## Maximum shift of a host atom and maximum gap near the Fermi level of point defects in crystals that contain tellurium, a worked exercise

We begin with a table of 16 point defects in crystals that contain tellurium, giving the maximum shift of a host atom and maximum gap near the Fermi level of each as calculated with PBEsol in the unnamed program.

```
crystal       crystal structure                                                                             defect  max. shift of a host atom (Å)  max. gap near the Fermi level (eV)
ZrHf2Te2S4                    –                                         Te-on-Hf antisite, sheet, cell of 36 atoms                           0.10                                 0.5
ZnBe2Cd3Te6                  P1                                  Zn-on-Cd antisite (site 1 of 3), cell of 36 atoms                           0.15                                 1.4
MgGaInTe4                   I-4                                                In-on-Ga antisite, cell of 35 atoms                           0.16                                 1.2
WTe2                          –                                                 W vacancy, sheet, cell of 35 atoms                           0.16                                 0.4
ScBiSb2Te6                    –                                  Te vacancy (site 2 of 6), sheet, cell of 19 atoms                           0.20                                 0.4
Mg2Cd3Te3Se2                 Cm                                                  Li interstitial, cell of 31 atoms                           0.25                                 1.0
Zn5CdTeSe5                   Cm                                         Zn vacancy (site 3 of 5), cell of 35 atoms                           0.26                                 1.1
In2CdTe4                    I-4                                                  Li interstitial, cell of 36 atoms                           0.27                                 0.8
Ga2Ag2Te3S                   C2                                   S-on-Te antisite (site 1 of 2), cell of 32 atoms                           0.30                                 0.4
Cd8Te3Se5                    Cm                                         Cd vacancy (site 7 of 8), cell of 31 atoms                           0.32                                 0.6
Cd4HgTe4Se                 Imm2                               Cd vacancy (next to 1 Se and 3 Te), cell of 29 atoms                           0.32                                 0.3
Pb6Te2Se3S                 C2/m                                  Se-on-Pb antisite (site 2 of 2), cell of 36 atoms                           0.37                                 0.3
Ge2TeS                       Cm  Ge vacancy (site 2 of 2), −2% biaxial strain in the (100) plane, cell of 35 atoms                           0.39                                 0.3
SrGa2Te2Se2                Cccm                                                       Ga vacancy, cell of 27 atoms                           0.64                                 1.1
ZnCdTe2                   P-4m2                                                       Te vacancy, cell of 31 atoms                           0.85                                 1.3
MgCdTe2                    P3m1                               Te vacancy (next to 3 Cd and 1 Mg), cell of 35 atoms                           1.42                                 1.2
```

Setting the maximum shift of a host atom against the maximum gap near the Fermi level, we find no consistent pattern in these crystals. The largest maximum shift of a host atom in the table belongs to the Te vacancy in MgCdTe2, at 1.42 Å, and the smallest to the Te-on-Hf antisite in ZrHf2Te2S4, at 0.10 Å.